# Results for crystals that contain oxygen: density and volume per atom

I computed the density and volume per atom for 15 crystals that contain oxygen with PET-OMAD-S, using UPET 0.3.1, and collect the results in the following table. I did not calculate the mean atomic mass. It is fixed by the chemical formula alone.

| crystal | mean atomic mass (u) | density (g/cm³) | volume per atom (Å³) |
|---|---|---|---|
| In2O (Pn-3m) | 82 | 6.34 | 21.44 |
| BaSrZrNbO6 (P4mm) | 51 | 6.07 | 13.81 |
| Ba2ZnTeO6 (Fm-3m) | 56 | 6.84 | 13.69 |
| BaTiO3 (P6_3/mmc) | 47 | 5.96 | 13.00 |
| V2ZnCdO7 (C2/m) | 36 | 4.58 | 12.91 |
| Sr3Ti2O7 (I4/mmm) | 39 | 5.12 | 12.71 |
| NaLiTa2Ge2O10 (C2) | 44 | 5.81 | 12.46 |
| LiNb2AgO6 (R3) | 40 | 5.45 | 12.08 |
| InCuW2O8 (C2/c) | 56 | 8.09 | 11.53 |
| NaLiN2O6 (R-3) | 15 | 2.35 | 10.87 |
| NbWO4 (P2_1/c) | 57 | 9.14 | 10.32 |
| Mg2Ni3O8 (P6_3mc) | 27 | 4.60 | 9.79 |
| LiAsO3 (R-3) | 26 | 4.41 | 9.78 |
| MgSiO3 (R-3) | 20 | 3.77 | 8.85 |
| B6O (R-3m) | 12 | 2.63 | 7.28 |

Crystals with a higher mean atomic mass mostly have a larger volume per atom as well. I note an exception in NbWO4 and V2ZnCdO7: NbWO4 has the higher mean atomic mass (57 u, against 36 u for V2ZnCdO7), while its volume per atom of 10.32 Å³ is smaller than the 12.91 Å³ of V2ZnCdO7. In this table In2O has the largest volume per atom, 21.44 Å³, and B6O the smallest, 7.28 Å³. Whether all of these crystals can be made is not something these calculations show, and some exist only on paper.